### Computed change in volume per atom, distance to the site's neighbours and density of states near the Fermi level for point defects in crystals that contain sulfur

Calculated with PBE+D3(BJ) in the unnamed plane-wave code, the change in volume per atom, distance to the site's neighbours and density of states near the Fermi level of 13 point defects in crystals that contain sulfur are summarized in the following table.

| crystal | crystal structure | defect | change in volume (%) | mean distance to neighbours (Å) | DOS within 0.4 eV of the Fermi level (states/eV per atom) |
|---|---|---|---|---|---|
| PdS2 | Pbca | Cu-doped, cell of 24 atoms | -3.93 | 2.3524 | 0.34 |
| Cu2TeS | P4mm | 12.5% Sb | 1.90 | 2.6717 | 0.50 |
| VMo3S8 | Pmm2 | Re-doped, cell of 24 atoms | -1.93 | 2.3878 | 0.28 |
| TaS2 | P6_3/mmc | 2.78% Cl | 0.50 | 2.5706 | 0.58 |
| WMoS2O2 | P-6m2 | N-doped, cell of 24 atoms | -0.94 | 1.9706 | 0.20 |
| TaMoS4 | P-6m2 | W-doped, cell of 24 atoms | 0.09 | 2.4153 | 0.33 |
| TaW2MoS8 | Pmm2 | Cl-doped, cell of 24 atoms | 0.21 | 2.4880 | 0.13 |
| TaW3Te2S6 | P3m1 | Sb-doped, cell of 36 atoms | -0.25 | 3.0072 | 0.18 |
| TaMo3S8 | P-6m2 | 12.5% N | -4.26 | 2.0351 | 0.07 |
| V2W2SeS7 | Pm | Sb-doped, cell of 24 atoms | 4.78 | 2.5551 | 0.41 |
| NbWS4 | P-6m2 | 11.1% Ta | 0.07 | 2.4415 | 0.35 |
| VMoTeS3 | P3m1 | Cr-doped, cell of 24 atoms | -1.02 | 2.2998 | 0.42 |
| NbSbS4 | P-6m2 | Mo-doped, cell of 24 atoms | -0.36 | 2.4502 | 0.49 |

Crystals with a larger distance to the site's neighbours tend to have a larger change in volume per atom as well. One departure from this trend involves Cu-doped PdS2 and N-doped WMoS2O2: although the distance to the site's neighbours of Cu-doped PdS2 is larger (2.3524 Å versus 1.9706 Å), its change in volume per atom, -3.93 %, is smaller than that of N-doped WMoS2O2, -0.94 %. For TaS2 with 2.78% Cl and Sb-doped V2W2SeS7, the distance to the site's neighbours is nearly identical (2.5706 Å, 2.5551 Å), while the change in volume per atom differs clearly (0.50 %, 4.78 %). Among the crystals listed, the largest change in volume per atom is found for Sb-doped V2W2SeS7, at 4.78 %, while TaMo3S8 with 12.5% N has the smallest, at -4.26 %.